## Calculated band gap and volume per atom for crystals of space group Im-3m that contain oxygen

For 15 crystals of space group Im-3m that contain oxygen, band gap and volume per atom were computed at the PBEsol level with VASP, as listed below.

| crystal | band gap (eV) | volume per atom (Å³) |
|---|---|---|
| Na3W4O12 | 0.00 | 12.1 |
| Ca12SiSn3O4 | 0.00 | 21.4 |
| K3W4O12 | 0.00 | 12.4 |
| La3YTi4O12 | 0.00 | 11.8 |
| Ba4Hf3NbO12 | 0.00 | 14.2 |
| La3YFe4O12 | 0.00 | 10.9 |
| Ba4HfNb3O12 | 0.00 | 13.8 |
| Ba3SrSn4O12 | 0.84 | 14.0 |
| BaSr3Sn4O12 | 1.15 | 13.6 |
| Ba4ZrTi3O12 | 1.95 | 13.1 |
| La3ScAl4O12 | 2.40 | 10.4 |
| LaAl4Bi3O12 | 2.41 | 10.6 |
| LaY3Al4O12 | 2.95 | 10.1 |
| Ba4Zr3HfO12 | 3.19 | 14.6 |
| Ba4ZrHf3O12 | 3.38 | 14.4 |

In this set, volume per atom shows no clear dependence on band gap. Of all entries, Ca12SiSn3O4 reaches the largest volume per atom (21.4 Å³), while LaY3Al4O12 has the smallest (10.1 Å³).